### Calculated maximum gap near the Fermi level and maximum atomic spin moment for point defects in crystals that contain oxygen

Each row gives one of 12 point defects in crystals that contain oxygen, with the maximum gap near the Fermi level and maximum atomic spin moment calculated with PBE in CP2K 2026.2. All structures come from an earlier relaxation with PBEsol.

| crystal | crystal structure | defect | max. gap near the Fermi level (eV) | max. spin moment of an atom (μB) |
|---|---|---|---|---|
| K2V2MnO7 | P-42_1m | K vacancy, cell of 23 atoms | 0.71 | 4.55 |
| CaCO3 | R-3c | 25% Al | 4.00 | 0.35 |
| MgCdSn2O6 | R3 | 25% Al | 1.92 | 0.15 |
| SiO2 | Ima2 | 4.17% N | 3.75 | 0.82 |
| SrTiO3 | cubic perovskite | Sr vacancy, cell of 34 atoms | 1.82 | 0.13 |
| MgGeO3 | R32 | Ge vacancy, cell of 39 atoms | 2.82 | 0.62 |
| GaInO3 | Cm | In vacancy (4-fold site), cell of 29 atoms | 0.84 | 0.87 |
| HfTiO4 | P2_12_12 | 12.5% F | 2.83 | 0.58 |
| VZn2AsO7 | Cm | Br-doped, cell of 33 atoms | 1.72 | 1.02 |
| Ba2HfTiO6 | P4mm | N-doped, cell of 30 atoms | 1.54 | 0.85 |
| MgTa2O6 | P4_2/mnm | Ir-doped, cell of 36 atoms | 1.52 | 1.10 |
| SiGe3O8 | C2 | 12.5% Cl | 1.32 | 0.64 |

CaCO3 with 25% Al has the largest maximum gap near the Fermi level in the table (4.00 eV). The smallest belongs to the K vacancy in K2V2MnO7 (0.71 eV). The maximum gap near the Fermi level mostly falls as the maximum atomic spin moment rises across the table. SiO2 with 4.17% N has a larger maximum atomic spin moment than the Sr vacancy in SrTiO3 (0.82 μB against 0.13 μB). Its maximum gap near the Fermi level, at 3.75 eV, is nevertheless larger than the 1.82 eV of the Sr vacancy in SrTiO3. A further exception: Br-doped VZn2AsO7 has a larger maximum atomic spin moment than SiGe3O8 with 12.5% Cl (1.02 μB against 0.64 μB), while the maximum gap near the Fermi level of Br-doped VZn2AsO7 (1.72 eV) is larger than that of SiGe3O8 with 12.5% Cl (1.32 eV).